Below, 8 crystals of space group Fddd are listed together with their lattice parameter a and effective electron mass. All values were obtained from calculations with PBE in the unnamed code.

```
crystal,a (Å),electron mass (mₑ)
K2Au2GeSe4,6.512,0.248
K2Na2GeSe4,7.386,0.252
InHO,7.534,0.502
LaHO,7.664,0.583
LiAuO,7.573,1.378
LiAuTe,10.149,0.381
K2Li2GeSe4,6.655,0.246
InOF,7.170,0.216
```

- The largest effective electron mass in the table is found for LiAuO (1.378 mₑ), the smallest for InOF (0.216 mₑ).
- As a rule, crystals whose lattice parameter a is larger also have a larger effective electron mass.
- An exception is formed by LiAuTe and LiAuO: LiAuTe has the larger lattice parameter a (10.149 Å against 7.573 Å), yet its effective electron mass is smaller (0.381 mₑ against 1.378 mₑ).
- A mean effective electron mass of 0.670 mₑ is found for the 4 crystals that contain oxygen. The others average 0.282 mₑ.
- InHO and LiAuO have nearly the same lattice parameter a (7.534 Å and 7.573 Å), but clearly different values of effective electron mass (0.502 mₑ and 1.378 mₑ).